Change in volume per atom, gap between filled and empty levels and distance to the site's neighbours for a set of point defects in crystals that contain germanium: calculated values

Listed below are 16 point defects in crystals that contain germanium together with their change in volume per atom, gap between filled and empty levels and distance to the site's neighbours. Each value is the result of an HSE06 calculation performed in the unnamed plane-wave code.

| crystal | crystal structure | defect | change in volume (%) | gap between filled and empty levels (eV) | mean distance to neighbours (Å) |
|---|---|---|---|---|---|
| ZnGeSb2 | I-42d | Te-doped, cell of 32 atoms | 1.1 | 0.000 | 2.742 |
| Ge3N4 | P6_3/m | Te-doped, cell of 28 atoms | 1.4 | 2.108 | 2.082 |
| CdAg2GeTe4 | I-42m | Sb-doped, cell of 32 atoms | 1.9 | 0.000 | 2.850 |
| Sr2GeO4 | Ama2 | Ba-doped, cell of 28 atoms | 1.9 | 5.034 | 2.537 |
| CdGeP2 | I-42d | Bi-doped, cell of 40 atoms | 2.5 | 0.451 | 2.659 |
| MgGeN2 | Pna2_1 | In-doped, cell of 32 atoms | 2.9 | 0.630 | 2.106 |
| ZnGeN2 | Pna2_1 | F-doped, cell of 32 atoms | 1.0 | 3.091 | 2.217 |
| Sc2Ge2O7 | C2/m | Sn-doped, cell of 33 atoms | 2.1 | 5.886 | 1.932 |
| Hg2SiGeP4 | I-4 | Te-doped, cell of 40 atoms | 2.7 | 0.000 | 2.762 |
| Ga4GeO8 | C2/m | S-doped, cell of 39 atoms | 1.5 | 3.777 | 2.282 |
| BaGeB2O6 | R-3 | 7.14% Al | 1.0 | 5.995 | 1.773 |
| Ge | P6_3/mmc | Co-doped, cell of 48 atoms | -1.0 | 0.000 | 2.289 |
| GeO2 | P3_121 | 16.7% Ni | 0.6 | 1.315 | 1.782 |
| GeTe | R3m | Cd-doped, cell of 32 atoms | 0.5 | 0.544 | 3.079 |
| ZnAg2GeSe4 | I-4 | As-doped, cell of 32 atoms | -0.2 | 0.727 | 2.508 |
| La2MgGeO6 | R-3 | Bi-doped, cell of 70 atoms | 3.0 | 1.362 | 2.141 |

No crystal in the table exceeds the change in volume per atom of Bi-doped La2MgGeO6, which is 3.0 %, and none falls below that of Co-doped Ge, which is -1.0 %. For the crystals listed, the gap between filled and empty levels gives no reliable indication of the change in volume per atom. Among the crystals in the table, 3 contain zinc. Their mean change in volume per atom is 0.6 %, while that of the rest is 1.6 %.